**Point defects in crystals that contain sulfur: density of states near the Fermi level and maximum atomic spin moment**

This table brings together 12 point defects in crystals that contain sulfur and their density of states near the Fermi level and maximum atomic spin moment. The numbers come from PBE+D3(BJ) calculations run in GPAW.

| crystal | crystal structure | defect | DOS within 0.4 eV of the Fermi level (states/eV per atom) | max. spin moment of an atom (μB) |
|---|---|---|---|---|
| TaWS4 | P-6m2 | Cr-doped, +1% biaxial strain in the (0001) plane, cell of 24 atoms | 0.27 | 1.3 |
| VW2MoS8 | Pmm2 | Fe-doped, cell of 24 atoms | 0.38 | 1.3 |
| PtSeS | P-3m1 | V-doped, cell of 24 atoms | 0.27 | 1.5 |
| VMoS4 | P-6m2 | Br-doped, cell of 24 atoms | 0.31 | 0.0 |
| TiMoTeS3 | P3m1 | S vacancy (site 1 of 3), cell of 23 atoms | 0.31 | 0.0 |
| ReMo3S8 | Pmm2 | Fe-doped, cell of 24 atoms | 0.39 | 2.0 |
| VWTe2S2 | P-6m2 | 25% Sb | 0.41 | 0.6 |
| VWS4 | P-6m2 | P-doped, cell of 24 atoms | 0.40 | 0.7 |
| VW3S8 | P-6m2 | 16.7% Bi | 0.24 | 0.7 |
| VMoSeS3 | P3m1 | Bi-doped, cell of 24 atoms | 0.36 | 0.0 |
| TaWSe2S2 | P3m1 | Cr-doped, cell of 24 atoms | 0.28 | 1.5 |
| VMoTe2S2 | P-6m2 | Al-doped, cell of 24 atoms | 0.59 | 0.8 |

We looked for a connection between the density of states near the Fermi level and the maximum atomic spin moment in these data, but there is no clear one. The 3 crystals that contain tellurium have a mean density of states near the Fermi level of 0.44 states/eV per atom. The others average 0.32 states/eV per atom. Of all the crystals in the table, Al-doped VMoTe2S2 has the highest density of states near the Fermi level at 0.59 states/eV per atom, while VW3S8 with 16.7% Bi has the lowest density of states near the Fermi level at 0.24 states/eV per atom.